Crystals of three elements, with calculated shear modulus, Poisson's ratio and band gap

Calculations with LDA in SIESTA gave the shear modulus, Poisson's ratio and band gap shown here. The table contains 6 crystals of three elements.

| crystal | structure | shear modulus (GPa) | Poisson's ratio | band gap (eV) |
|---|---|---|---|---|
| YBi3Cl12 | Im-3m | 15 | 0.3326 | 1.98 |
| Mg8SiGe3 | Pm-3m | 48 | 0.1775 | 0.22 |
| Sc2AlN3 | P-3m1 | 171 | 0.2100 | 0.21 |
| IrRuO4 | I4_1md | 95 | 0.3659 | 0.00 |
| ZrTiS4 | P-3m1 | 35 | 0.1970 | 0.00 |
| Li2InPb | Heusler | 21 | 0.2887 | 0.00 |

No clear link between the band gap and the shear modulus appears in these data.